**Mean nearest-neighbour distance and density for a set of crystals that contain molybdenum**

Here we consider 16 crystals that contain molybdenum and report their mean nearest-neighbour distance and density, which were calculated at the PBEsol level with SIESTA.

```
crystal            mean nearest-neighbour distance (Å)  density (g/cm³)
WMoN2 (P-6m2)                                     2.17            12.69
Mo2C (Pbcn)                                       2.09             9.21
MoSnTe2S2 (Imm2)                                  2.56             5.32
CrAlMo (I4mm)                                     2.55             7.00
LaMoP3 (Ama2)                                     2.45             4.64
HfMoSi (P-62m)                                    2.61            10.35
Ti2Al6Mo (C222)                                   2.66             4.07
W2Mo (P-3m1)                                      2.73            16.43
Pt2MoSi3 (Pmc2_1)                                 2.45            10.79
Ta2MoN3 (P-62m)                                   2.06            12.52
TiMoN2 (P-6m2)                                    2.14             7.35
AlMo4Se8 (F-43m)                                  2.45             6.60
Hf3W2MoN6 (P3)                                    2.08            13.16
AlW3MoS8 (R3m)                                    2.32             6.85
NbWMo2Si8 (I-4m2)                                 2.62             7.04
K2MoO4 (C2/m)                                     2.03             3.17
```

Knowing the density of a crystal in this set says little about its mean nearest-neighbour distance. At one end of the range stands W2Mo, with a density of 16.43 g/cm³, and at the other K2MoO4, with 3.17 g/cm³.